## Density and mean nearest-neighbour distance of crystals that contain oxygen: calculated values

Calculations with PET-OMat-S+D3(BJ) in UPET 0.3.1 were made for 18 crystals that contain oxygen, and the density and mean nearest-neighbour distance obtained from them are listed below. The column with the mean atomic mass did not come from the calculations but from the formulas.

| crystal | structure | density (g/cm³) | mean atomic mass (u) | mean nearest-neighbour distance (Å) |
|---|---|---|---|---|
| LaZnSbO | P4/nmm | 6.9 | 85.51 | 2.5621 |
| Ba4CaO5 | I4/mmm | 5.5 | 66.94 | 2.5597 |
| La2O3 | Pbcn | 6.3 | 65.16 | 2.3782 |
| LaGdO3 | P3m1 | 7.5 | 68.83 | 2.3508 |
| Ba2ZrTiO6 | P4/mmm | 6.1 | 50.97 | 2.1927 |
| SnO | Cmc2_1 | 6.5 | 67.35 | 2.1688 |
| In2O3 | Pbcn | 7.3 | 55.53 | 2.1584 |
| BaTiO3 | Amm2 | 5.9 | 46.64 | 2.0738 |
| NaCoO2 | R-3m | 5.1 | 28.48 | 2.0309 |
| LuYAl2O6 | Fm-3m | 6.9 | 41.38 | 1.9872 |
| MgZn3O4 | P3m1 | 4.9 | 35.56 | 1.9842 |
| K2Al2Sb2O7 | P-3m1 | 3.6 | 37.51 | 1.9651 |
| Hf3SiO8 | Immm | 8.5 | 57.63 | 1.9167 |
| Li7SbO6 | R3 | 3.5 | 19.02 | 1.8969 |
| Li3CuO3 | P4_2/mnm | 3.3 | 18.91 | 1.8621 |
| ZrGeO4 | I4_1/a | 6.0 | 37.98 | 1.8480 |
| Na2SbNO6 | R32 | 3.2 | 27.77 | 1.7122 |
| SiO2 | I-4m2 | 1.6 | 20.03 | 1.6254 |

The largest mean nearest-neighbour distance in the table was that of LaZnSbO, 2.5621 Å, and the smallest was that of SiO2, 1.6254 Å. Where the mean nearest-neighbour distance was larger, the mean atomic mass was mostly higher too. An exception was found in NaCoO2 and Hf3SiO8. Although the mean nearest-neighbour distance was larger for NaCoO2 (2.0309 Å) than for Hf3SiO8 (1.9167 Å), the mean atomic mass of NaCoO2 was lower: 28.48 u against 57.63 u. These calculations said nothing about whether all the crystals could actually be made, and several existed only on paper.